# Mean nearest-neighbour distance and density of crystals of space group Cm

Here we look at 11 crystals of space group Cm. Their mean nearest-neighbour distance and density were calculated with vdW-DF-cx in SIESTA 5.4.2 and are given in the table.

```
crystal       mean nearest-neighbour distance (Å)  density (g/cm³)
CdPbS2                                      2.694             6.91
GaAlSb2                                     2.678             4.75
AlGa2InSb3As                                2.614             5.08
Hf2SeS3                                     2.532             6.69
GaInSbP                                     2.524             5.04
Ga8Sb3As5                                   2.515             5.23
GaAlAs2                                     2.478             4.34
GaAlP2                                      2.382             3.15
MgZnO2                                      1.981             4.19
GaAlN2                                      1.915             4.65
Sc2SiGeO7                                   1.769             3.81
```

The density spans from 3.15 g/cm³ for GaAlP2 to 6.91 g/cm³ for CdPbS2. Crystals with a larger mean nearest-neighbour distance mostly have a higher density as well. GaAlSb2 and Ga8Sb3As5 go against this. Although GaAlSb2 has the larger mean nearest-neighbour distance of the two, 2.678 Å against 2.515 Å, its density is lower, 4.75 g/cm³ against 5.23 g/cm³. With mean nearest-neighbour distances of 2.694 Å and 2.678 Å, CdPbS2 and GaAlSb2 are nearly alike in this respect, yet the density of CdPbS2 is 6.91 g/cm³ and that of GaAlSb2 is 4.75 g/cm³.